## Computed defect formation energy and gap between filled and empty levels for fluorine vacancies

Below are PBEsol values of defect formation energy and gap between filled and empty levels for 16 fluorine vacancies, all calculated with VASP.

| crystal | crystal structure | defect | defect formation energy (eV) | gap between filled and empty levels (eV) |
|---|---|---|---|---|
| CsBrF4 | Immm | F vacancy (site 1 of 3), cell of 23 atoms | 2.6 | 0.947 |
| AgAuF4 | I4/mcm | F vacancy, cell of 23 atoms | 2.9 | 0.072 |
| Na4CuPdF8 | P-1 | F vacancy (site 3 of 4), cell of 27 atoms | 3.6 | 0.000 |
| CsAs4F13 | I-4 | F vacancy (site 2 of 4), cell of 35 atoms | 4.3 | 1.287 |
| K2NiF4 | I4/mmm | F vacancy (next to 1 Ni), cell of 27 atoms | 4.7 | 0.029 |
| Rb2CaZnF6 | P4/mmm | F vacancy (next to 1 Zn), cell of 29 atoms | 5.6 | 0.098 |
| Zr3PbO4F6 | Fm-3m | F vacancy, cell of 27 atoms | 5.7 | 0.000 |
| CsKF2 | P4/mmm | F vacancy (next to 4 Cs and 2 K), cell of 31 atoms | 6.0 | 0.000 |
| CsF | rock salt | F vacancy, cell of 31 atoms | 6.0 | 0.117 |
| Mg3ZnF8 | Immm | F vacancy (site 2 of 3), cell of 35 atoms | 6.0 | 0.507 |
| Li4NF | I4_1/a | F vacancy, cell of 23 atoms | 6.2 | 0.000 |
| Mg3CdF8 | P2/m | F vacancy (site 4 of 4), cell of 23 atoms | 6.3 | 0.000 |
| K2Na3F5 | R-3m | F vacancy (site 2 of 3), cell of 29 atoms | 6.4 | 0.000 |
| Mg3NF3 | Pm-3m | F vacancy, cell of 27 atoms | 6.5 | 0.265 |
| AlTlF4 | I4/mcm | F vacancy (2-fold site), cell of 23 atoms | 6.6 | 0.018 |
| LiF | I4/mmm | F vacancy, −1.6% biaxial strain in the (001) plane, cell of 31 atoms | 7.1 | 1.632 |

The table shows no clear relation between gap between filled and empty levels and defect formation energy. Only neutral defects are considered, and the pure elements serve as the reservoir for exchanged atoms.